We calculate the mean nearest-neighbour distance and band gap of 11 crystals of four elements with r2SCAN+D3(BJ), using the unnamed plane-wave code, and collect the values in the table below.

```json
[
  {"crystal": "PtWTe2S2", "structure": "P-6m2", "mean nearest-neighbour distance (Å)": 2.5776, "band gap (eV)": 0.0},
  {"crystal": "WMoSeS3", "structure": "P3m1", "mean nearest-neighbour distance (Å)": 2.4239, "band gap (eV)": 1.0},
  {"crystal": "Nb2WMoS8", "structure": "Pmm2", "mean nearest-neighbour distance (Å)": 2.4171, "band gap (eV)": 0.0},
  {"crystal": "GaAgSeS", "structure": "P-6m2", "mean nearest-neighbour distance (Å)": 2.4001, "band gap (eV)": 0.0},
  {"crystal": "AlGa2BAs4", "structure": "P3m1", "mean nearest-neighbour distance (Å)": 2.3031, "band gap (eV)": 0.2},
  {"crystal": "Zn2GaCuS4", "structure": "I-42m", "mean nearest-neighbour distance (Å)": 2.2915, "band gap (eV)": 1.8},
  {"crystal": "Ba2HfTiO6", "structure": "P4/mmm", "mean nearest-neighbour distance (Å)": 2.1766, "band gap (eV)": 2.8},
  {"crystal": "Hf2TiMoN2", "structure": "Amm2", "mean nearest-neighbour distance (Å)": 2.0879, "band gap (eV)": 0.0},
  {"crystal": "Sc2GaInO6", "structure": "R3", "mean nearest-neighbour distance (Å)": 2.0158, "band gap (eV)": 4.0},
  {"crystal": "Na4SeSO8", "structure": "F222", "mean nearest-neighbour distance (Å)": 1.7771, "band gap (eV)": 4.7},
  {"crystal": "MgCdH4O4", "structure": "C2/m", "mean nearest-neighbour distance (Å)": 1.2051, "band gap (eV)": 3.1}
]
```

For the 4 crystals that contain oxygen, the mean band gap comes to 3.6 eV. The remaining crystals average 0.4 eV. The table shows a tendency for the band gap to decrease as the mean nearest-neighbour distance increases. The tendency does not hold between WMoSeS3 and Hf2TiMoN2: the mean nearest-neighbour distance is 2.4239 Å for WMoSeS3 and 2.0879 Å for Hf2TiMoN2, but the band gap is 1.0 eV for WMoSeS3 and 0.0 eV for Hf2TiMoN2, so WMoSeS3 has the larger band gap.